Below are bulk modulus, mean nearest-neighbour distance, density and formation energy for 7 crystals of space group P3m1, as obtained from calculations with PET-OMat-S in UPET.

| crystal | bulk modulus (GPa) | mean nearest-neighbour distance (Å) | density (g/cm³) | formation energy (eV/atom) |
|---|---|---|---|---|
| InAuTe2 | 34.18 | 2.795 | 6.8 | -0.2221 |
| Cd2TeSe | 38.64 | 2.736 | 5.4 | -0.5264 |
| Al2BiAs | 47.73 | 2.570 | 5.0 | -0.1143 |
| InCuSn | 50.16 | 2.725 | 7.5 | 0.0940 |
| AlAgS2 | 75.96 | 2.427 | 4.4 | -0.6948 |
| InBSbN | 80.71 | 1.907 | 6.1 | 0.1462 |
| Zr4Nb2C3N3 | 244.70 | 2.283 | 7.2 | -1.2096 |

Where the mean nearest-neighbour distance is larger, the bulk modulus is usually lower. The tendency does not hold for InCuSn compared with Al2BiAs. With mean nearest-neighbour distance values of 2.725 Å and 2.570 Å, their bulk moduli are 50.16 GPa and 47.73 GPa, so the bulk modulus of InCuSn is higher. Zr4Nb2C3N3 has the highest bulk modulus, at 244.70 GPa. InAuTe2 has the lowest, at 34.18 GPa.